# Calculated change in volume per atom, distance to the site's neighbours and maximum gap near the Fermi level for point defects in crystals that contain phosphorus

The table below lists the change in volume per atom, distance to the site's neighbours and maximum gap near the Fermi level of 15 point defects in crystals that contain phosphorus, calculated with PBE in Quantum ESPRESSO.

```
crystal     crystal structure                                          defect  change in volume (%)  mean distance to neighbours (Å)  max. gap near the Fermi level (eV)
GaAlP2                  P-4m2                       B-doped, cell of 24 atoms                  -4.3                           2.0613                               1.414
AlGa2AsP2                Imm2                       N-doped, cell of 30 atoms                  -3.9                           2.0420                               1.016
Al4P3N                  P-43m                       C-doped, cell of 32 atoms                  -3.3                           1.9894                               0.466
GaIn2P3                  P3m1                      Ge-doped, cell of 24 atoms                  -0.7                           2.4300                               0.349
Al4As3P                 P-43m                      Zn-doped, cell of 32 atoms                  -0.1                           2.4539                               1.321
GaB2P3                  I-4m2                       S-doped, cell of 30 atoms                  -0.1                           2.0629                               0.471
Al5GaAs3P3                 Cm                      Se-doped, cell of 24 atoms                   0.3                           2.5699                               1.171
Ga3InP4                 P-43m                                        6.25% Si                   0.5                           2.4370                               0.868
Al4AsP3                  Amm2                      Hg-doped, cell of 32 atoms                   1.2                           2.5755                               1.188
Ga4As3P                 P-43m                       S-doped, cell of 32 atoms                   1.3                           2.5150                               0.312
Al4GaP5                   R3m                      Cd-doped, cell of 30 atoms                   1.4                           2.5382                               1.370
GaBP2                     R3m  25% Si, +1% biaxial strain in the (0001) plane                   1.8                           2.2871                               0.253
BaCa2AsP                 P4mm                      Te-doped, cell of 30 atoms                   2.9                           3.1069                               1.639
GaP               zinc blende                                        12.5% Se                   3.1                           2.5604                               0.881
Al2PN                    P3m1                      Pb-doped, cell of 36 atoms                   3.3                           2.5845                               0.599
```

- A larger change in volume per atom mostly goes with a larger distance to the site's neighbours in this table.
- An exception: GaBP2 with 25% Si has a larger change in volume per atom than Se-doped Al5GaAs3P3 (1.8 % and 0.3 %), but the distance to the site's neighbours of GaBP2 with 25% Si, 2.2871 Å, is smaller than that of Se-doped Al5GaAs3P3, 2.5699 Å.
- The distance to the site's neighbours is largest for Te-doped BaCa2AsP and smallest for C-doped Al4P3N, at 3.1069 Å and 1.9894 Å respectively.